For 9 crystals of four elements, the density of states near the Fermi level and volume per atom were calculated with r2SCAN+rVV10 using VASP 6.6.1, and the results are collected below. Unlike the other columns, the mean atomic mass is not computed but simply read off from the formula.

| crystal | mean atomic mass (u) | DOS within 0.2 eV of the Fermi level (states/eV per atom) | volume per atom (Å³) |
|---|---|---|---|
| AlB3Sb2N2 (P3m1) | 41 | 0.20 | 14.6 |
| HfSi3Ge2C2 (P3m1) | 54 | 0.26 | 14.9 |
| TiSnSeS3 (Pm) | 57 | 0.13 | 22.2 |
| Ni2Bi2Se3S3 (R3) | 87 | 0.65 | 21.9 |
| NbMoTeSe3 (P3m1) | 92 | 0.53 | 22.7 |
| Ti3Ir3Si2Ge (P-62m) | 94 | 0.58 | 14.7 |
| ScGaGe2Te5 (P3m1) | 100 | 0.32 | 27.6 |
| Hf2TeSe2S (P3m1) | 112 | 0.18 | 25.8 |
| HfWTe2Se2 (P3m1) | 129 | 0.26 | 25.5 |

Ni2Bi2Se3S3 has the highest density of states near the Fermi level in the table, at 0.65 states/eV per atom, and TiSnSeS3 the lowest, at 0.13 states/eV per atom. The density of states near the Fermi level and the volume per atom vary largely independently of each other across the table. For the 3 crystals that contain hafnium, the mean density of states near the Fermi level is 0.23 states/eV per atom, while the other crystals average 0.40 states/eV per atom.